Below are density and volume per atom of 7 crystals of space group P6_3/mmc. They come from PBE calculations run in the unnamed code.

| crystal | density (g/cm³) | volume per atom (Å³) |
|---|---|---|
| Cs2Se | 4.37 | 43.6 |
| Ba3SbN | 5.40 | 33.7 |
| BaZrSe3 | 5.34 | 29.0 |
| MgCd3 | 6.84 | 21.9 |
| VPbS3 | 5.71 | 20.6 |
| Hf3B2 | 10.86 | 17.0 |
| Ir | 21.98 | 14.5 |

The volume per atom and the density tend to move in opposite directions. The tendency does not hold for Ba3SbN and BaZrSe3. Ba3SbN has a larger volume per atom (33.7 Å³ vs. 29.0 Å³). Its density is nonetheless higher (5.40 g/cm³ vs. 5.34 g/cm³). We obtain density from two quantities. One is the mean atomic mass in u. The other is the volume per atom in Å³. Their ratio, times 1.6605, gives the density in g/cm³. Of all entries, Ir has the highest density (21.98 g/cm³). Cs2Se has the lowest (4.37 g/cm³). The volumes here come from PBE. They are usually slightly larger than measured, so the densities are slightly low.